## Calculated work function, density of states near the Fermi level and mean nearest-neighbour distance of films that contain calcium

The table lists the work function, density of states near the Fermi level and mean nearest-neighbour distance of 13 films that contain calcium, calculated with PBE in GPAW.

| crystal | crystal structure | film | work function (eV) | DOS within 0.2 eV of the Fermi level (states/eV per atom) | mean nearest-neighbour distance (Å) |
|---|---|---|---|---|---|
| CaGa2(10-10) | P6_3/mmc | 3.9 Å | 3.352 | 0.718 | 2.71 |
| Ba2Ca3Al5Si5(11-20) | – | 10 Å, Ba at the surface | 3.071 | 0.433 | 2.69 |
| Ca2ZnPt(010) | Amm2 | 4.2 Å | 2.731 | 0.375 | 2.70 |
| CaYAgGe(100) | C2/m | 16.6 Å | 2.892 | 0.630 | 2.89 |
| Ca2GeSn(010) | Amm2 | 9.4 Å | 3.474 | 0.653 | 2.92 |
| BaCa2Si3(100) | – | 8 Å, Ca at the surface | 3.527 | 0.676 | 2.83 |
| CaZrGa2Pb2(010) | Amm2 | 8.7 Å | 3.749 | 0.586 | 2.90 |
| Ca2P(11-20) | R-3m | 6.2 Å | 2.807 | 0.578 | 2.75 |
| CaGa3Si(100) | I4mm | 6.8 Å | 3.951 | 0.345 | 2.69 |
| SrCaGe4(11-20) | – | 8 Å, Ca at the surface | 3.990 | 0.390 | 2.78 |
| CaMg(11-20) | – | 7 Å, Ca at the surface | 2.625 | 0.979 | 3.32 |
| Ca2CdPd(010) | Amm2 | 8.3 Å | 2.810 | 0.594 | 2.87 |
| CaAlSi(11-20) | – | 10 Å, Ca at the surface | 4.090 | 0.458 | 2.70 |

The extremes of density of states near the Fermi level are CaMg(11-20) with 0.979 states/eV per atom and CaGa3Si(100) with 0.345 states/eV per atom. On the whole, the mean nearest-neighbour distance is larger where the density of states near the Fermi level is higher. The tendency does not hold for CaGa2(10-10) and CaZrGa2Pb2(010). Although CaGa2(10-10) has the higher density of states near the Fermi level of the two (0.718 states/eV per atom, 0.586 states/eV per atom), its mean nearest-neighbour distance of 2.71 Å is smaller than the 2.90 Å of CaZrGa2Pb2(010).